### Calculated elastic constant C13 and net spin moment per atom: crystals that contain cobalt

12 crystals that contain cobalt, elastic constant C13 and net spin moment per atom. All values calculated with PBE in VASP 6.6.1.

```
crystal            C13 (GPa)  net moment per atom (μB)
Fe3Co2Ni (P4/mmm)     167.66                     2.088
ZnFeCo2 (P4/mmm)      144.45                     1.249
Co2Ir (CdI2 type)     114.86                     1.197
MnAlCoCu (P4mm)       122.05                     1.135
MgCo2O3 (P3m1)         92.17                     0.998
CoNiPd (P3m1)         108.09                     0.932
AlCo2Ir (P4/mmm)      195.98                     0.664
TiAl2Co2 (I4/mmm)     129.59                     0.512
TaAlCo2 (P4/mmm)      149.39                     0.442
AlCoCu (P3m1)          76.18                     0.368
AlCoAgPt (P4mm)       141.36                     0.298
CoNiW2 (P4/mmm)       175.51                     0.255
```

No clear connection between net spin moment per atom and elastic constant C13 is apparent here. The elastic constant C13 of AlCo2Ir, 195.98 GPa, is the highest in the table. That of AlCoCu, 76.18 GPa, is the lowest.